**Minimum direct gaps across a set of crystals that contain sulfur**

None of the values in this table are measured. The minimum direct gaps of these 7 crystals that contain sulfur come from PW91 calculations carried out in FLEUR MaX-R8.1. Keep in mind that the structures were not relaxed with the same method: the relaxation was done with PBE. Unlike the other columns, the mean atomic mass needs no calculation, since the formula alone fixes it.

\begin{tabular}{lrrr}
\hline
crystal & structure & mean atomic mass (u) & minimum direct gap (eV) \\
\hline
Pb2TeS & Pm & 144 & 0.6 \\
La4TeS3O4 & Cm & 70 & 1.7 \\
Zn2SeS & R3m & 60 & 1.3 \\
ZnS & P3m1 & 49 & 2.0 \\
ZnS & zinc blende & 49 & 2.0 \\
ZnS & NiAs type & 49 & 1.5 \\
Li2S & antifluorite & 15 & 4.2 \\
\hline
\end{tabular}

If we sort the table by minimum direct gap, Li2S comes out on top with 4.2 eV and Pb2TeS at the bottom with 0.6 eV. As a rule, the crystals with a higher mean atomic mass have a smaller minimum direct gap, though the rule is not strict. The tendency does not hold everywhere. Take La4TeS3O4 and Zn2SeS: La4TeS3O4 has the higher mean atomic mass, 70 u against 60 u, but its minimum direct gap of 1.7 eV is larger than the 1.3 eV of Zn2SeS.